# Table of formation energy and volume per atom for crystals of three elements

Listed below are 18 crystals of three elements together with their formation energy and volume per atom, as obtained from calculations with BLYP in Quantum ESPRESSO 7.5. BLYP usually gives volumes slightly larger than measured, and so densities slightly too low.

```
crystal                    formation energy (eV/atom)  volume per atom (Å³)
CaOsS3 (cubic perovskite)                       -0.39                  22.2
Ba3PbF8 (Pm-3m)                                 -3.61                  20.5
Sr3PbF8 (Pm-3m)                                 -3.67                  17.5
Ti2PtSi2 (P4/mbm)                               -0.71                  15.6
Ti2IrSi2 (P4/mbm)                               -0.74                  15.4
Li2TiAl (Heusler)                                0.00                  15.4
NbAlRu2 (Heusler)                               -0.66                  15.3
Ca3PbF8 (Pm-3m)                                 -3.64                  15.3
AlRu2Mo (Heusler)                               -0.32                  14.9
InAlN2 (R3m)                                    -0.57                  13.6
YSc2N3 (I4/mmm)                                 -1.83                  13.1
Mg3PbF8 (Pm-3m)                                 -3.13                  12.6
V2GeC (P6_3/mmc)                                -0.47                  12.5
Ta3NbC4 (Cmmm)                                  -0.66                  11.6
TiTa3C4 (Cmmm)                                  -0.78                  11.3
Ta3AlC4 (Cmmm)                                  -0.46                  11.2
TiWN2 (Pmm2)                                    -0.94                  10.3
TiMoN2 (Pmm2)                                   -0.99                  10.3
```

The crystals Li2TiAl and Sr3PbF8 mark the two ends of the range in formation energy, with 0.00 eV/atom and -3.67 eV/atom, respectively. For the crystals considered here, the volume per atom and the formation energy vary largely independently of each other. A comparison of group means shows that the 4 crystals that contain fluorine average -3.51 eV/atom in formation energy, and the others -0.68 eV/atom. The crystals Mg3PbF8 and V2GeC have nearly the same volume per atom (12.6 Å³ and 12.5 Å³) but clearly different values of formation energy (-3.13 eV/atom and -0.47 eV/atom). The series Mg3PbF8 -3.13 eV/atom, Ca3PbF8 -3.64 eV/atom, Sr3PbF8 -3.67 eV/atom, Ba3PbF8 -3.61 eV/atom replaces one element by successive members further down the same group. The formation energy neither rises nor falls consistently over these steps.